The table below lists elastic constant C13, volume per atom and density for 9 crystals of space group R3m, all calculated with r2SCAN+D3(BJ) in VASP.

| crystal | C13 (GPa) | volume per atom (Å³) | density (g/cm³) |
|---|---|---|---|
| In2TeSe | 10.56 | 32.629 | 5.55 |
| BiSbSe3 | 19.65 | 27.999 | 6.73 |
| BiSbTe3 | 19.06 | 33.817 | 7.01 |
| BiSbS3 | 18.69 | 25.127 | 5.64 |
| GaInS2 | 11.95 | 23.853 | 4.33 |
| WSe2 | 13.66 | 20.579 | 9.19 |
| WS2 | 13.17 | 17.955 | 7.64 |
| TeCO | 2.51 | 26.975 | 3.19 |
| SeCO | 1.17 | 22.672 | 2.61 |

In most cases a higher density goes along with a higher elastic constant C13. The trend breaks for WSe2 and BiSbSe3. With 9.19 g/cm³ against 6.73 g/cm³, the density of WSe2 is higher, while its elastic constant C13 of 13.66 GPa is lower than the 19.65 GPa of BiSbSe3.